Fermi velocity and mean nearest-neighbour distance in crystals of the CsCl type

Below are Fermi velocity and mean nearest-neighbour distance for 20 crystals of the CsCl type. The values come from AM05 calculations run in Quantum ESPRESSO.

```
crystal  mean Fermi velocity (×10⁵ m/s)  mean nearest-neighbour distance (Å)
LaMg                              3.683                                 3.40
MgTl                             13.026                                 3.14
YZn                               2.970                                 3.05
MnHg                              3.132                                 2.80
TaRu                              3.502                                 2.72
NbRu                              3.454                                 2.72
ZnAu                             14.563                                 2.70
LiAg                             10.167                                 2.70
MgRh                              5.854                                 2.68
TiRh                              3.564                                 2.66
AlRu                              5.696                                 2.58
AlRh                              5.787                                 2.57
FeRh                              3.096                                 2.57
CoPt                              2.331                                 2.57
TiCo                              3.122                                 2.54
LiPt                             10.561                                 2.52
AlNi                              7.053                                 2.48
AlFe                              3.225                                 2.46
VFe                               2.672                                 2.45
FeCo                              3.460                                 2.42
```

LaMg has the largest mean nearest-neighbour distance in the table, 3.40 Å. FeCo has the smallest, 2.42 Å. Here the Fermi velocity varies without a clear connection to the mean nearest-neighbour distance. The mean nearest-neighbour distance of TaRu (2.72 Å) hardly differs from that of ZnAu (2.70 Å). Their Fermi velocity, at 3.502 ×10⁵ m/s and 14.563 ×10⁵ m/s, differs a good deal.